We take 9 crystals that contain boron and compare their basal-plane phonon-limited electron mobility at 300 K, estimated Vickers hardness and phonon-limited hole mobility at 300 K, calculated with PBEsol using Quantum ESPRESSO 7.5. For the mobility, the bands were fitted to HSE06 in VASP, and the electron–phonon couplings come from a GGA in Quantum ESPRESSO.

| crystal | basal-plane phonon-limited electron mobility at 300 K (cm²/(V s)) | estimated Vickers hardness (GPa) | hole mobility at 300 K (cm²/(V s)) |
|---|---|---|---|
| GaBP2 (R3m) | 451 | 12 | 566.7 |
| AlB2PN2 (P3m1) | 136 | 20 | 82.3 |
| GaBP2 (P3m1) | 467 | 12 | 633.0 |
| InB2PN2 (I-4m2) | 279 | 18 | 147.3 |
| AlB2P3 (I-4m2) | 353 | 14 | 553.9 |
| AlGa2BN4 (P-42m) | 859 | 21 | 74.1 |
| AlBAs2 (R3m) | 353 | 9 | 636.7 |
| AlB3N4 (P-4m2) | 273 | 38 | 52.5 |
| AlBP2 (P-4m2) | 221 | 11 | 402.1 |

AlBAs2 has the highest phonon-limited hole mobility at 300 K in the table, 636.7 cm²/(V s), while AlB3N4 has the lowest, 52.5 cm²/(V s). A higher phonon-limited hole mobility at 300 K usually comes with a lower estimated Vickers hardness here, with some exceptions. Compare GaBP2 (R3m) and AlBP2. The phonon-limited hole mobility at 300 K of GaBP2 (R3m) is higher (566.7 cm²/(V s) against 402.1 cm²/(V s)), but its estimated Vickers hardness is higher (12 GPa against 11 GPa). Split the table: the 4 crystals that contain nitrogen average 89.0 cm²/(V s) in phonon-limited hole mobility at 300 K, the remaining ones 558.5 cm²/(V s).